## Distance to the site's neighbours, change in volume per atom and maximum gap near the Fermi level across a set of point defects in crystals that contain germanium

Here we look at 9 point defects in crystals that contain germanium. For each one, the distance to the site's neighbours, change in volume per atom and maximum gap near the Fermi level were computed with PBE, using VASP 6.6.1, and the results are collected in the table.

```
crystal,crystal structure,defect,mean distance to neighbours (Å),change in volume (%),max. gap near the Fermi level (eV)
Si3GeC4,P3m1,"As-doped, cell of 32 atoms",2.26,4.8,0.30
Hf2SiGeO8,I-4,6.25% N,1.83,0.9,2.85
Si3Ge3N8,P31c,"Sn-doped, cell of 28 atoms",2.00,4.4,2.81
SiGe3N4O2,P1,"Se-doped, cell of 30 atoms",2.40,4.0,2.07
Al4GeO8,C2/m,"Sn-doped, cell of 26 atoms",2.18,7.0,2.65
Si5Ge3,Cm,8.33% Bi,2.69,2.0,0.27
Si2GeN4,I-42d,"C-doped, cell of 28 atoms",1.86,1.2,1.54
SiGe,zinc blende,"Al-doped, cell of 32 atoms",2.47,0.6,0.55
SiGeSn2O8,Pmmm,"In-doped, cell of 48 atoms",2.14,0.8,1.17
```

A crystal with a larger maximum gap near the Fermi level will, more often than not, have a smaller distance to the site's neighbours. Se-doped SiGe3N4O2 and In-doped SiGeSn2O8 run against this tendency. Se-doped SiGe3N4O2 has the larger maximum gap near the Fermi level of the two (2.07 eV and 1.17 eV), while its distance to the site's neighbours is larger (2.40 Å and 2.14 Å). We can also point to Sn-doped Al4GeO8 and C-doped Si2GeN4 as an exception. The values of maximum gap near the Fermi level are 2.65 eV and 1.54 eV, so Sn-doped Al4GeO8 has the larger maximum gap near the Fermi level. Its distance to the site's neighbours, though, is larger than that of C-doped Si2GeN4, with 2.18 Å against 1.86 Å.